Listed are 14 carbon-doped crystals that contain silicon together with their distance to the site's neighbours and gap between filled and empty levels. The numbers come from calculations with r2SCAN, run in the unnamed code.

\begin{tabular}{lrrrr}
\hline
crystal & crystal structure & defect & mean distance to neighbours (Å) & gap between filled and empty levels (eV) \\
\hline
SiGe6Sn5 & P31m & C-doped, cell of 36 atoms & 2.2362 & 0.00 \\
HfSiSe & P4/nmm & C-doped, −1\% biaxial strain in the (001) plane, cell of 48 atoms & 2.3322 & 0.00 \\
Si5PbN8 & R-3m & C-doped, cell of 28 atoms & 1.9384 & 0.00 \\
Si5GeN8 & Pm & C-doped, cell of 28 atoms & 1.8211 & 1.25 \\
SiGe & R-3m & C-doped, cell of 28 atoms & 2.0419 & 0.71 \\
SiGe5N8 & Cc & C-doped, cell of 28 atoms & 1.8990 & 1.77 \\
MgZnSi2N4 & Pc & C-doped, cell of 32 atoms & 1.8158 & 1.20 \\
ZnAl6SiN8 & Pm & C-doped, cell of 32 atoms & 1.9703 & 0.94 \\
ZnSiN2 & R3m & C-doped, cell of 28 atoms & 1.9042 & 0.00 \\
Hg2SiGeP4 & I-4 & C-doped, cell of 40 atoms & 2.0881 & 0.00 \\
CdSiN2 & Pna2\_1 & C-doped, cell of 32 atoms & 1.8400 & 0.54 \\
Si & Cmcm & C-doped, cell of 36 atoms & 1.9885 & 0.41 \\
ZrSiO4 & I4\_1/amd & C-doped, cell of 36 atoms & 1.7802 & 1.79 \\
In2Si2O7 & C2/m & C-doped, cell of 44 atoms & 1.8013 & 1.57 \\
\hline
\end{tabular}

As a rough rule in this set, the larger the distance to the site's neighbours, the smaller the gap between filled and empty levels, with some pairs breaking the pattern. The trend does not hold for C-doped SiGe compared with C-doped ZnSiN2. Although C-doped SiGe has the larger distance to the site's neighbours, 2.0419 Å against 1.9042 Å, its gap between filled and empty levels of 0.71 eV is larger than the 0.00 eV of C-doped ZnSiN2. There is also an exception in C-doped SiGe5N8 relative to C-doped MgZnSi2N4. Its distance to the site's neighbours of 1.8990 Å is larger than the 1.8158 Å of C-doped MgZnSi2N4, but its gap between filled and empty levels of 1.77 eV is larger than C-doped MgZnSi2N4's 1.20 eV. A similar distance to the site's neighbours does not guarantee a similar gap between filled and empty levels. Compare C-doped SiGe5N8 (1.8990 Å, 1.77 eV) with C-doped ZnSiN2 (1.9042 Å, 0.00 eV).